We ran r2SCAN calculations in the unnamed plane-wave code for 11 crystals that contain carbon. The table shows the resulting minimum optical phonon frequency, elastic constant C13 and maximum zone-centre phonon frequency without LO shift. Mean atomic masses come from the formulas, not from the calculations.

| crystal | min. optical phonon at Γ (cm⁻¹) | mean atomic mass (u) | C13 (GPa) | max. phonon at Γ, no LO shift (cm⁻¹) |
|---|---|---|---|---|
| ZrTiC2 (I4_1/amd) | 209 | 41 | 120.82 | 614.36 |
| Hf2NbCN2 (P-3m1) | 115 | 82 | 180.59 | 647.96 |
| Ta4NbC5 (P-6m2) | 41 | 88 | 135.01 | 660.84 |
| Si3C (P-4m2) | 205 | 24 | 82.42 | 628.34 |
| Zr2Mo2CN (I-4m2) | 115 | 67 | 135.63 | 658.32 |
| V4SiC3 (P6_3/mmc) | 77 | 33 | 165.64 | 720.50 |
| LiMgC12 (P6/mmm) | 95 | 13 | 5.72 | 1464.98 |
| TaNbC (P-3m1) | 77 | 95 | 134.77 | 630.50 |
| VSiC2 (P3m1) | 115 | 26 | 129.22 | 819.34 |
| Ti2MoCN2 (I4/mmm) | 156 | 39 | 130.39 | 625.44 |
| TiSiC2 (R3m) | 181 | 25 | 99.05 | 767.12 |

A higher elastic constant C13 tends to go with a higher mean atomic mass. The trend fails for V4SiC3 and TaNbC. V4SiC3 has the higher elastic constant C13 of the two, 165.64 GPa against 134.77 GPa. Still, its mean atomic mass is lower, at 33 u against 95 u. For the 3 crystals that contain niobium, the elastic constant C13 averages 150.12 GPa. The remaining crystals average 108.61 GPa. Of all crystals here, Hf2NbCN2 has the highest elastic constant C13 (180.59 GPa) and LiMgC12 the lowest elastic constant C13 (5.72 GPa).